For 11 crystals of two elements, the mean nearest-neighbour distance, density of states near the Fermi level and density were calculated with rSCAN, using VASP, and are given below.

| crystal | structure | mean nearest-neighbour distance (Å) | DOS within 0.2 eV of the Fermi level (states/eV per atom) | density (g/cm³) |
|---|---|---|---|---|
| Pt2Si | P6_3/mmc | 2.49 | 0.366 | 15.45 |
| W2As3 | C2/m | 2.51 | 0.329 | 11.33 |
| Cu3Rh | Cmmm | 2.57 | 0.684 | 10.00 |
| NbMo | Cmmm | 2.78 | 0.600 | 9.35 |
| ThSn3 | Cu3Au type | 3.35 | 0.711 | 9.16 |
| MoN | WC type | 2.18 | 0.531 | 9.06 |
| ZrC | NiAs type | 2.40 | 0.251 | 6.24 |
| Al3Pd2 | P-3m1 | 2.53 | 0.216 | 6.14 |
| MoP2 | Cmc2_1 | 2.26 | 0.160 | 5.95 |
| CoSi2 | fluorite | 2.30 | 0.320 | 5.10 |
| SiSn | Iba2 | 2.49 | 0.160 | 4.92 |

The density tended to follow the density of states near the Fermi level. Crystals whose density of states near the Fermi level was higher generally showed a higher density. ThSn3 and Pt2Si went against this. With a density of states near the Fermi level of 0.711 states/eV per atom, ThSn3 exceeded Pt2Si, at 0.366 states/eV per atom, yet the density of ThSn3 was 9.16 g/cm³ and thus lower than the 15.45 g/cm³ of Pt2Si. Another exception concerned NbMo and W2As3. Although NbMo had the higher density of states near the Fermi level, at 0.600 states/eV per atom against 0.329 states/eV per atom, its density was lower, at 9.35 g/cm³ against 11.33 g/cm³ for W2As3.